# Computed density of states near the Fermi level and work function for a set of films with (110) faces

Listed: density of states near the Fermi level and work function of 11 films with (110) faces. All values were calculated with PBEsol in GPAW.

<table>
<tr><th>crystal</th><th>crystal structure</th><th>film</th><th>DOS within 0.2 eV of the Fermi level (states/eV per atom)</th><th>work function (eV)</th></tr>
<tr><td>ZrHfZn(110)</td><td>–</td><td>9 Å, Zn at the surface</td><td>1.050</td><td>4.2</td></tr>
<tr><td>Ir(110)</td><td>fcc</td><td>16.3 Å</td><td>1.140</td><td>5.1</td></tr>
<tr><td>Zr3Si2Ge(110)</td><td>–</td><td>10 Å, Ge at the surface</td><td>0.400</td><td>4.4</td></tr>
<tr><td>LaYAu2(110)</td><td>–</td><td>10 Å, Y at the surface</td><td>0.798</td><td>3.3</td></tr>
<tr><td>HfCu(110)</td><td>CsCl type</td><td>9.0 Å</td><td>1.223</td><td>4.0</td></tr>
<tr><td>Hf2Al3Co5(110)</td><td>–</td><td>10 Å, Hf at the surface</td><td>0.814</td><td>4.2</td></tr>
<tr><td>Lu3Pb2Se5(110)</td><td>–</td><td>10 Å, Pb at the surface</td><td>0.473</td><td>3.3</td></tr>
<tr><td>Al4CuPt(110)</td><td>Cmme</td><td>8.9 Å</td><td>0.403</td><td>4.5</td></tr>
<tr><td>Al2NiRh(110)</td><td>P4/mmm</td><td>8.3 Å</td><td>0.394</td><td>4.8</td></tr>
<tr><td>MgSc2Al(110)</td><td>–</td><td>7 Å, Mg at the surface</td><td>0.940</td><td>4.0</td></tr>
<tr><td>CoNiPd2(110)</td><td>Pmmm</td><td>4.3 Å</td><td>1.496</td><td>5.2</td></tr>
</table>

The density of states near the Fermi level does not follow the work function in any clear way here.